### Computed density, elastic constant C12, shear modulus and formation energy for crystals of space group P4/mmm

For 6 crystals of space group P4/mmm, the density, elastic constant C12, shear modulus and formation energy were calculated in VASP with AM05, and the table collects the results.

<table>
<tr><th>crystal</th><th>density (g/cm³)</th><th>C12 (GPa)</th><th>shear modulus (GPa)</th><th>formation energy (eV/atom)</th></tr>
<tr><td>TaVC2</td><td>10.65</td><td>238</td><td>232</td><td>-0.5202</td></tr>
<tr><td>HfTaC2</td><td>13.90</td><td>207</td><td>226</td><td>-0.8459</td></tr>
<tr><td>HfNbC2</td><td>10.67</td><td>194</td><td>216</td><td>-0.8114</td></tr>
<tr><td>In2Ir</td><td>11.70</td><td>54</td><td>48</td><td>-0.1015</td></tr>
<tr><td>SrMgTe2</td><td>4.76</td><td>31</td><td>23</td><td>-1.1243</td></tr>
<tr><td>In2Pd</td><td>8.94</td><td>53</td><td>23</td><td>-0.3628</td></tr>
</table>

Taken as a group, the 3 crystals that contain carbon averaged 225 GPa in shear modulus, the remaining ones 31 GPa. A higher elastic constant C12 tended to go with a higher shear modulus.